We calculated net spin moments per atom for 10 crystals of three elements with revPBE, using SIESTA 5.4.2, and put the results in the table below. The structures themselves were relaxed beforehand with PBE. The mean atomic mass is fixed by the formula alone and isn't an output of the calculations.

```
crystal	structure	net moment per atom (μB)	mean atomic mass (u)
FeNiPt2	R3m	1.005	126
Ir6MoSi6	P6/mmm	0.129	109
Ni2AuPd	Pmm2	0.386	105
Co3Ni2Ru5	Cmmm	0.393	80
Mn2HgS3	Imm2	1.667	68
Fe7Co6Ni	P2/m	2.225	57
Fe5Co3Ni2	Cmmm	2.050	57
Fe4AsP	P4mm	0.000	55
KMnS2	C2/c	0.500	40
Li3FeF6	R-3	0.500	19
```

The largest net spin moment per atom in the table belongs to Fe7Co6Ni, at 2.225 μB, and the smallest to Fe4AsP, at 0.000 μB. If you try to line up mean atomic mass against net spin moment per atom here, no pattern really shows up. If you split off the 3 crystals that contain cobalt, their average net spin moment per atom is 1.556 μB, compared with 0.598 μB for the others.